## Minimum direct gap and formation energy for a set of crystals of space group P1 that contain nitrogen

The following values of the minimum direct gap and formation energy refer to 10 crystals of space group P1 that contain nitrogen and were obtained from PBE calculations performed with VASP. The mean atomic mass in the table is not a result of the calculations but follows directly from the chemical formula.

```
crystal       mean atomic mass (u)  minimum direct gap (eV)  formation energy (eV/atom)
Si5Ge7N16                    31.18                     3.11                     -0.4828
ZrHfSi2N4O2                  41.39                     2.95                     -1.7596
SiGe3Sn4N8                   52.05                     1.63                     -0.0513
Al3GaIn2P2N4                 41.52                     1.45                     -0.5039
Sc2AlIn3N6                   45.45                     1.67                     -0.7045
Si2GePbN4O2                  42.40                     1.65                     -0.7705
HfSiGe2N4O2                  43.99                     2.87                     -1.1668
Mg4HfSi2SnN8                 35.17                     2.70                     -0.9846
YGa9In2N12                   46.42                     1.18                     -0.3968
Mg4SiGe2SnN8                 31.33                     2.47                     -0.6577
```

Taken as a whole, the data suggest that a higher mean atomic mass is usually accompanied by a smaller minimum direct gap. An exception is Sc2AlIn3N6 compared with Al3GaIn2P2N4: its mean atomic mass is higher, 45.45 u against 41.52 u, yet its minimum direct gap, 1.67 eV, is larger than the 1.45 eV of Al3GaIn2P2N4. ZrHfSi2N4O2 and Mg4SiGe2SnN8 likewise depart from the tendency: ZrHfSi2N4O2 has the higher mean atomic mass (41.39 u against 31.33 u), but its minimum direct gap of 2.95 eV is larger than that of Mg4SiGe2SnN8, which is 2.47 eV. A mean minimum direct gap of 1.43 eV is found for the 3 entries that contain indium, compared with 2.48 eV for the rest of the table.